The calculations used PBEsol in SIESTA 5.4.2 and cover 7 films that contain nitrogen. For each, the table gives the band gap and electron affinity. The calculations used structures that had previously been relaxed with PBE.

```
crystal       crystal structure    film  band gap (eV)  electron affinity (eV)
YInB2N4(010)                 Cm   5.8 Å          0.799                    3.43
GaInN2(110)               I-42d   6.8 Å          0.850                    4.52
ScN(110)              rock salt   6.4 Å          0.900                    2.40
GaN(110)            zinc blende   9.7 Å          1.494                    4.22
AlBN2(010)                   Cm   8.2 Å          2.061                    2.72
Si2N2O(010)              Cmc2_1   5.5 Å          2.563                    3.84
BN(10-10)              wurtzite  15.5 Å          3.777                    2.73
```

The largest electron affinity in the table belongs to GaInN2(110), at 4.52 eV, and the smallest electron affinity to ScN(110), at 2.40 eV. No consistent trend connects the band gap with the electron affinity in this table. The mean electron affinity is 2.96 eV among the 3 crystals that contain boron and 3.74 eV among the others.